### Computed values of formation energy, lattice parameter a and density for crystals of space group R3c that contain oxygen

For each of 12 crystals of space group R3c that contain oxygen, we calculated the formation energy, lattice parameter a and density with PBE, using SIESTA, and the results are collected in the table below.

| crystal | formation energy (eV/atom) | a (Å) | density (g/cm³) |
|---|---|---|---|
| TiMnO3 | -2.57 | 5.221 | 4.577 |
| LaBiO3 | -2.32 | 6.265 | 7.438 |
| TiAlO3 | -2.85 | 5.020 | 4.168 |
| ScFeO3 | -2.42 | 5.259 | 4.376 |
| NaTaO3 | -2.79 | 5.549 | 6.847 |
| TiFeO3 | -2.29 | 5.118 | 4.782 |
| LuAlO3 | -3.28 | 5.276 | 8.018 |
| ZrMnO3 | -2.72 | 5.444 | 5.195 |
| ZnSnO3 | -1.50 | 5.386 | 6.473 |
| HfMnO3 | -2.77 | 5.427 | 7.618 |
| MgHfO3 | -3.29 | 5.332 | 7.078 |
| ScGaO3 | -2.68 | 5.245 | 4.874 |

As a rule, though not without exceptions, the crystals whose lattice parameter a is larger also have a higher density. Not every pair follows this pattern. Compare NaTaO3 and LuAlO3: NaTaO3 has the larger lattice parameter a, 5.549 Å to 5.276 Å, and still its density, 6.847 g/cm³, is lower than the 8.018 g/cm³ of LuAlO3. Averaged over the 3 crystals that contain titanium, the lattice parameter a is 5.120 Å. For the remaining crystals the average is 5.465 Å. Compare ScFeO3 and LuAlO3. Their lattice parameter a is very similar, 5.259 Å against 5.276 Å, while the density is 4.376 g/cm³ for ScFeO3 and 8.018 g/cm³ for LuAlO3.